Crystals of space group P6_3/mmc that contain carbon: elastic constant C33, elastic constant C12, longitudinal speed of sound and volume per atom

For 14 crystals of space group P6_3/mmc that contain carbon, elastic constant C33, elastic constant C12, longitudinal speed of sound and volume per atom were computed at the r2SCAN level using the unnamed code and are summarized in the table.

| crystal | C33 (GPa) | C12 (GPa) | longitudinal speed of sound (km/s) | volume per atom (Å³) |
|---|---|---|---|---|
| Ta4SiC3 | 421.5 | 196.62 | 6.056 | 12.39 |
| V4SiC3 | 416.6 | 158.26 | 9.182 | 10.07 |
| Nb3AlC2 | 352.6 | 107.01 | 7.728 | 13.45 |
| Al2GeC | 331.7 | 95.54 | 7.234 | 13.11 |
| Zr2RuC | 336.7 | 94.46 | 6.083 | 15.61 |
| C | 1352.3 | 93.92 | 18.390 | 5.66 |
| Ti3SiC2 | 371.1 | 89.51 | 9.331 | 12.01 |
| Zr2HfC | 224.7 | 81.72 | 5.298 | 18.50 |
| Ti3AlC2 | 319.8 | 80.09 | 9.116 | 12.67 |
| Hf3AlC2 | 301.0 | 78.87 | 5.639 | 15.24 |
| Zr2TlC | 224.3 | 69.75 | 5.122 | 18.55 |
| Zr2SnC | 254.8 | 68.86 | 5.970 | 18.07 |
| Zr2InC | 232.9 | 65.85 | 5.941 | 18.41 |
| Zr2AlC | 239.4 | 65.35 | 7.046 | 17.40 |

In most cases the volume per atom is smaller where the longitudinal speed of sound is higher. Nb3AlC2 deviates from this trend: its longitudinal speed of sound (7.728 km/s) exceeds that of Ta4SiC3 (6.056 km/s), yet its volume per atom (13.45 Å³) is larger than that of Ta4SiC3 (12.39 Å³).